**Values of density and mean nearest-neighbour distance calculated for crystals that contain antimony**

Calculations with GFN1-xTB, carried out in tblite, provided the density and mean nearest-neighbour distance of the 8 crystals that contain antimony given in the table. The mean atomic mass is given for reference and is derived from the chemical formula alone.

```
crystal     structure  density (g/cm³)  mean nearest-neighbour distance (Å)  mean atomic mass (u)
In4SbAs2P       I-42m              5.4                                 2.62                 95.23
Al4SbAs2P       P-42m              3.8                                 2.40                 51.31
Mo6SbSe8          R-3              7.0                                 2.64                 88.62
In4SbP3         P-43m              5.0                                 2.62                 84.25
Ga7Sb2As4P        R3m              5.0                                 2.50                 75.87
B8SbN7           Fmm2              3.1                                 1.53                 19.14
In4SbAs2P        Aem2              5.4                                 2.63                 95.23
Al3Ga2SbP4         Cm              3.4                                 2.40                 46.60
```

The densities and mean nearest-neighbour distances in the table are broadly correlated: crystals with a higher density mostly show a larger mean nearest-neighbour distance. The mean nearest-neighbour distance ranges from 1.53 Å for B8SbN7 to 2.64 Å for Mo6SbSe8.